The table below lists the energy above the bulk, band gap and ionisation energy of 6 sheets that contain antimony, which I calculated with HSE06+D3 in VASP.

| crystal | form | energy above the bulk (J/m²) | band gap (eV) | ionisation energy (eV) |
|---|---|---|---|---|
| SiSbTe3 | 4 layers | 0.21 | 1.105 | 4.962 |
| GeSbTe3 | 2 layers | 0.22 | 0.894 | 5.023 |
| Sb2Te2Se | 2 layers | 0.25 | 0.746 | 5.118 |
| SbS2 | single layer | 0.37 | 2.141 | 5.226 |
| SbSe2 | single layer | 0.27 | 1.687 | 5.473 |
| InSbS | 2 layers | 0.22 | 2.175 | 5.635 |

The band gap ranged from 0.746 eV for Sb2Te2Se up to 2.175 eV for InSbS. Crystals with a higher ionisation energy mostly had a larger band gap as well.

Sb2Te2Se and SiSbTe3 did not fit this. The ionisation energy of Sb2Te2Se was higher (5.118 eV against 4.962 eV), but its band gap was smaller, 0.746 eV against 1.105 eV. I split the table into the 3 crystals that contain tellurium and the remainder. The mean band gap was 0.915 eV for the first group and 2.001 eV for the second.